### Single layers: calculated band gap and effective electron mass

The table below gives the band gap and effective electron mass for 12 single layers. All values were obtained from PBEsol+D3(BJ) calculations carried out in GPAW 26.7.0. All calculations were performed on structures that had previously been relaxed with r2SCAN+D3(BJ).

\begin{tabular}{lrr}
\hline
crystal & band gap (eV) & electron mass (mₑ) \\
\hline
CdI2 & 2.4 & 0.47 \\
MgZnI4 & 2.3 & 0.67 \\
SnS2 & 1.6 & 0.37 \\
Bi2Se3 & 0.9 & 0.11 \\
InSe & 1.5 & 0.17 \\
PbI2 & 2.5 & 0.27 \\
CdCl2 & 4.1 & 1.34 \\
BiTeI & 1.6 & 0.19 \\
GaInS2 & 1.9 & 0.21 \\
GeAsSe & 2.0 & 0.54 \\
GaSb3Te2SeS3 & 0.6 & 0.30 \\
BiBr3 & 2.9 & 0.50 \\
\hline
\end{tabular}

Values of the effective electron mass span the interval between 0.11 mₑ, found for Bi2Se3, and 1.34 mₑ, found for CdCl2. For the majority of entries, a crystal whose band gap is larger than that of another also has a larger effective electron mass. This trend is not without exceptions. PbI2 has a larger band gap than GeAsSe (2.5 eV against 2.0 eV), yet its effective electron mass is smaller (0.27 mₑ against 0.54 mₑ). A similar inversion also appears for BiTeI relative to GaSb3Te2SeS3: its band gap is larger (1.6 eV against 0.6 eV), while its effective electron mass of 0.19 mₑ is smaller than the value of 0.30 mₑ obtained for GaSb3Te2SeS3.